Calculated maximum shift of a host atom and maximum gap near the Fermi level, oxygen vacancies

Here we collect maximum shift of a host atom and maximum gap near the Fermi level of 8 oxygen vacancies, each value calculated with PBE using VASP.

| crystal | crystal structure | defect | max. shift of a host atom (Å) | max. gap near the Fermi level (eV) |
|---|---|---|---|---|
| NbSbO5 | Cc | O vacancy (next to 1 Nb and 1 Sb), cell of 27 atoms | 0.40 | 1.575 |
| AlInCdO4 | R3m | O vacancy (site 1 of 4), cell of 27 atoms | 0.37 | 1.339 |
| MgZnAl4O8 | Cm | O vacancy (site 4 of 8), cell of 27 atoms | 0.35 | 2.565 |
| SiGe2SnO8 | Cmm2 | O vacancy (next to 1 Ge, 1 Si and 1 Sn), cell of 23 atoms | 0.34 | 1.587 |
| SiGeSn2O8 | I-4 | O vacancy (next to 1 Ge), cell of 23 atoms | 0.31 | 0.989 |
| Mg5CdO6 | C2/m | O vacancy (next to 6 Mg), cell of 35 atoms | 0.05 | 1.566 |
| WO3 | P2_1/c | O vacancy (site 2 of 6), cell of 31 atoms | 0.38 | 1.000 |
| MgZn5O6 | R3 | O vacancy (site 3 of 4), cell of 23 atoms | 0.25 | 1.353 |

The maximum shift of a host atom is largest for the O vacancy in NbSbO5 (0.40 Å) and smallest for the O vacancy in Mg5CdO6 (0.05 Å). In this table the maximum shift of a host atom and the maximum gap near the Fermi level show no clear relation. Mean maximum shift of a host atom: 0.22 Å for the 3 crystals that contain magnesium, 0.36 Å for all others.